The table lists the estimated Vickers hardness and elastic constant C12 of 11 crystals of two elements. All values were calculated with optB86b-vdW in VASP.

| crystal | estimated Vickers hardness (GPa) | C12 (GPa) |
|---|---|---|
| InSb | 2.83 | 31.46 |
| InAs | 3.70 | 40.98 |
| AlSb | 4.29 | 38.73 |
| GaSb | 4.34 | 34.78 |
| AlAs | 5.86 | 52.25 |
| GaAs | 6.13 | 45.86 |
| AlP | 7.09 | 64.18 |
| InN | 7.53 | 110.09 |
| GaN | 15.78 | 140.15 |
| AlN | 18.36 | 154.58 |
| SiC | 28.00 | 130.26 |

In elastic constant C12, AlN leads the table with 154.58 GPa. InSb comes last with 31.46 GPa. Crystals with a higher elastic constant C12 mostly have a higher estimated Vickers hardness as well. Check InAs and GaSb for yourself. InAs has the higher elastic constant C12 (40.98 GPa, against 34.78 GPa for GaSb), yet its estimated Vickers hardness (3.70 GPa) is lower than that of GaSb (4.34 GPa). Split the table in two. The 3 crystals that contain nitrogen average 134.94 GPa in elastic constant C12. The others average 54.81 GPa. One element moves down a group in the series AlSb 38.73 GPa, GaSb 34.78 GPa, InSb 31.46 GPa. The elastic constant C12 goes down every time.